# Films that contain boron, electron affinity, minimum direct gap and ionisation energy

For 10 films that contain boron I ran HSE06@PBE calculations in GPAW to get the electron affinity, minimum direct gap and ionisation energy. The values are in the table. I used structures relaxed beforehand with r2SCAN.

| crystal | crystal structure | film | electron affinity (eV) | minimum direct gap (eV) | ionisation energy (eV) |
|---|---|---|---|---|---|
| NaBF4(100) | Cmcm | 10.2 Å | 1.1 | 10.230 | 11.3 |
| RbBSe3(001) | P2_1/c | 5.9 Å | 2.7 | 2.599 | 5.2 |
| LiBC(11-20) | P6_3/mmc | 8.2 Å | 3.0 | 1.867 | 4.8 |
| GaB2N3(100) | Imm2 | 6.8 Å | 3.3 | 3.563 | 6.7 |
| GaBN2(11-20) | P3m1 | 4.3 Å | 3.3 | 2.768 | 6.1 |
| AlB3P2N2(010) | Cm | 7.6 Å | 3.7 | 1.908 | 5.3 |
| B4PN3(010) | Cm | 6.8 Å | 4.0 | 2.938 | 6.4 |
| B2PN(11-20) | R3m | 8.6 Å | 4.1 | 1.986 | 5.3 |
| AlGaBAs3(11-20) | P3m1 | 9.6 Å | 4.1 | 1.503 | 5.3 |
| BAs(110) | zinc blende | 22.0 Å | 4.4 | 2.241 | 5.4 |

I see a tendency for the ionisation energy to be higher where the minimum direct gap is larger. Compare RbBSe3(001) and AlB3P2N2(010). The minimum direct gap of RbBSe3(001) is larger (2.599 eV against 1.908 eV), and still its ionisation energy is lower (5.2 eV against 5.3 eV). The minimum direct gap runs from 1.503 eV for AlGaBAs3(11-20) up to 10.230 eV for NaBF4(100).